Calculations with SevenNet at the SevenNet-l3i5 level supply the elastic constant C12 and shear modulus of the 6 crystals that contain carbon assembled in the table.

<table>
<tr><th>crystal</th><th>C12 (GPa)</th><th>shear modulus (GPa)</th></tr>
<tr><td>Ca3TiP2C (P-6m2)</td><td>66.9</td><td>16.38</td></tr>
<tr><td>Zr2CO (R-3m)</td><td>168.0</td><td>78.65</td></tr>
<tr><td>Ta3W3C2N (P3)</td><td>194.2</td><td>77.11</td></tr>
<tr><td>Ta2Mo3C5 (P-6m2)</td><td>194.6</td><td>156.65</td></tr>
<tr><td>Nb3CN2 (P-6m2)</td><td>196.9</td><td>152.82</td></tr>
<tr><td>Ti2Ta4C3N3 (P-62m)</td><td>203.8</td><td>138.77</td></tr>
</table>

On the whole, the shear modulus and the elastic constant C12 rise together: where the shear modulus is higher, the elastic constant C12 is usually higher too. One departure from the trend concerns Ta2Mo3C5 and Ti2Ta4C3N3. Although the shear modulus of Ta2Mo3C5 is higher, at 156.65 GPa compared with 138.77 GPa, its elastic constant C12 is lower, 194.6 GPa against 203.8 GPa. Ca3TiP2C has the lowest elastic constant C12 in the table, 66.9 GPa, whereas that of Ti2Ta4C3N3, 203.8 GPa, is the highest. Averaged over the 3 crystals that contain nitrogen, the elastic constant C12 is 198.3 GPa, while the other crystals average 143.2 GPa.